### Crystals of two elements and their minimum direct gaps

Using the unnamed code at the r2SCAN level, we obtain the minimum direct gaps for 12 crystals of two elements. The table below summarizes them. A relaxation with PBE precedes these calculations and fixes the crystal structures. The calculations do not produce the mean atomic mass. We obtain it from the formula.

```json
[
  {"crystal": "Al2Te3", "structure": "P6_1", "minimum direct gap (eV)": 1.9, "mean atomic mass (u)": 87},
  {"crystal": "Sn3N4", "structure": "P6_3/m", "minimum direct gap (eV)": 0.3, "mean atomic mass (u)": 59},
  {"crystal": "SiGe", "structure": "R-3m", "minimum direct gap (eV)": 0.7, "mean atomic mass (u)": 50},
  {"crystal": "SiC", "structure": "P6_3mc", "minimum direct gap (eV)": 3.3, "mean atomic mass (u)": 20},
  {"crystal": "FeF2", "structure": "rutile", "minimum direct gap (eV)": 1.3, "mean atomic mass (u)": 31},
  {"crystal": "TiO2", "structure": "rutile", "minimum direct gap (eV)": 2.2, "mean atomic mass (u)": 27},
  {"crystal": "Si9Ge5", "structure": "R3m", "minimum direct gap (eV)": 1.1, "mean atomic mass (u)": 44},
  {"crystal": "NiF2", "structure": "rutile", "minimum direct gap (eV)": 3.0, "mean atomic mass (u)": 32},
  {"crystal": "FeTe2", "structure": "Pnnm", "minimum direct gap (eV)": 0.8, "mean atomic mass (u)": 104},
  {"crystal": "Si3N4", "structure": "P31c", "minimum direct gap (eV)": 5.3, "mean atomic mass (u)": 20},
  {"crystal": "CdAs", "structure": "Pbca", "minimum direct gap (eV)": 0.5, "mean atomic mass (u)": 94},
  {"crystal": "TiO2", "structure": "P3_221", "minimum direct gap (eV)": 3.9, "mean atomic mass (u)": 27}
]
```

A higher mean atomic mass tends to go with a smaller minimum direct gap in this table. FeTe2 and Sn3N4 depart from the trend. With a mean atomic mass of 104 u, FeTe2 exceeds Sn3N4 (59 u), yet the minimum direct gap of FeTe2, 0.8 eV, is larger than that of Sn3N4, 0.3 eV. Si3N4 shows the largest minimum direct gap in the table (5.3 eV), while Sn3N4 shows the smallest (0.3 eV).